Films that contain aluminium: ionisation energy, minimum direct gap and electron affinity

The table lists the ionisation energy, minimum direct gap and electron affinity of 12 films that contain aluminium, calculated with r2SCAN in VASP. A relaxation with PBE provides the crystal structures used here.

| crystal | crystal structure | film | ionisation energy (eV) | minimum direct gap (eV) | electron affinity (eV) |
|---|---|---|---|---|---|
| Sc3AlN4(11-20) | R-3m | 4.7 Å | 3.50 | 0.305 | 3.23 |
| Al2B5N7(110) | – | 9 Å, Al at the surface | 2.92 | 0.490 | 2.43 |
| AlB2P3(11-20) | P3m1 | 6.8 Å | 5.60 | 1.052 | 4.64 |
| InAlN2(11-20) | P3m1 | 6.7 Å | 5.57 | 1.419 | 4.15 |
| AlSb(110) | zinc blende | 11.0 Å | 5.08 | 1.455 | 4.28 |
| Al2GaB3P3N3(10-10) | P31m | 14.3 Å | 5.02 | 1.635 | 3.39 |
| Al5Ga3In2N10(11-20) | – | 8 Å, In at the surface | 5.32 | 1.671 | 3.74 |
| Al4C3(11-20) | R-3m | 6.7 Å | 4.89 | 1.924 | 3.17 |
| AlInP2(11-20) | R3m | 8.1 Å | 5.79 | 2.087 | 3.99 |
| AlIn2As2P(010) | Cm | 4.2 Å | 5.63 | 2.143 | 3.53 |
| Al2InP3(100) | Cmc2_1 | 17.9 Å | 5.89 | 2.395 | 3.86 |
| AlN(11-20) | wurtzite | 6.3 Å | 6.06 | 3.270 | 2.79 |

Of all entries, AlN(11-20) reaches the largest minimum direct gap (3.270 eV), while Sc3AlN4(11-20) stays at the smallest (0.305 eV). A higher ionisation energy tends to go with a larger minimum direct gap. AlB2P3(11-20) breaks the pattern relative to Al4C3(11-20). Its ionisation energy is higher (5.60 eV against 4.89 eV), and still its minimum direct gap is smaller (1.052 eV against 1.924 eV). The 3 crystals that contain boron have a mean minimum direct gap of 1.059 eV, the others one of 1.852 eV.